**Calculated transverse speed of sound, Poisson's ratio and shear modulus of crystals that contain arsenic**

This table lists the transverse speed of sound, Poisson's ratio and shear modulus of 7 crystals that contain arsenic. All values were calculated with PET-OMAD-S in UPET.

\begin{tabular}{lrrrr}
\hline
crystal & structure & transverse speed of sound (km/s) & Poisson's ratio & shear modulus (GPa) \\
\hline
GaAl3As4 & Pm & 2.9 & 0.280 & 35.36 \\
Ga4In2As3P3 & Cm & 2.7 & 0.273 & 35.09 \\
AlAs & NiAs type & 2.4 & 0.349 & 27.96 \\
In3BAs2P2 & R3m & 2.3 & 0.320 & 27.84 \\
In6As5P & P3m1 & 2.2 & 0.294 & 26.37 \\
MgSiAs2 & Pna2\_1 & 2.7 & 0.312 & 25.53 \\
Al2In2Sb3As & Pmm2 & 2.2 & 0.290 & 23.74 \\
\hline
\end{tabular}

Split the table in two. The 4 crystals that contain indium have a mean transverse speed of sound of 2.4 km/s. The others have a mean of 2.7 km/s. The transverse speed of sound and the shear modulus tend to rise together in this table. A crystal with a higher transverse speed of sound will most often have a higher shear modulus. A few may break the pattern. Here is a case that breaks the rule. MgSiAs2 has a transverse speed of sound of 2.7 km/s, In3BAs2P2 one of 2.3 km/s. So the transverse speed of sound is higher for MgSiAs2. Its shear modulus is 25.53 GPa, though, and that is lower than 27.84 GPa for In3BAs2P2. Some of these crystals exist only on paper. Calculations like these do not settle whether they can be made.